**Calculated mean nearest-neighbour distances of crystals of space group Cm**

For 9 crystals of space group Cm, the mean nearest-neighbour distances given below were calculated with r2SCAN in VASP 6.6.1. The mean atomic mass is not a calculated result but follows directly from the chemical formula.

| crystal | mean nearest-neighbour distance (Å) | mean atomic mass (u) |
|---|---|---|
| Ge3Sn2Te3S2 | 2.7088 | 90.2 |
| AlGa4Sb5 | 2.6546 | 91.5 |
| Ga2InSbAsP | 2.4577 | 80.3 |
| Al4GaAs5 | 2.4552 | 55.2 |
| Al3Ga5As8 | 2.4539 | 64.3 |
| Ge7Sn3C2 | 2.2873 | 74.0 |
| Si5Ge3PbC3 | 2.0612 | 50.1 |
| Zr2HfSiO8 | 1.9158 | 43.1 |
| Si3GeC6 | 1.7219 | 22.9 |

Among these crystals, the mean nearest-neighbour distance is largest for Ge3Sn2Te3S2 (2.7088 Å) and smallest for Si3GeC6 (1.7219 Å). Crystals with a higher mean atomic mass tend to have a larger mean nearest-neighbour distance as well. One departure from this trend concerns Ge7Sn3C2 and Al4GaAs5. Although the mean atomic mass of Ge7Sn3C2 is higher (74.0 u versus 55.2 u), its mean nearest-neighbour distance is smaller (2.2873 Å versus 2.4552 Å).

Not all of these crystals need be realizable, since calculations of this kind do not address synthesis, and some exist only on paper.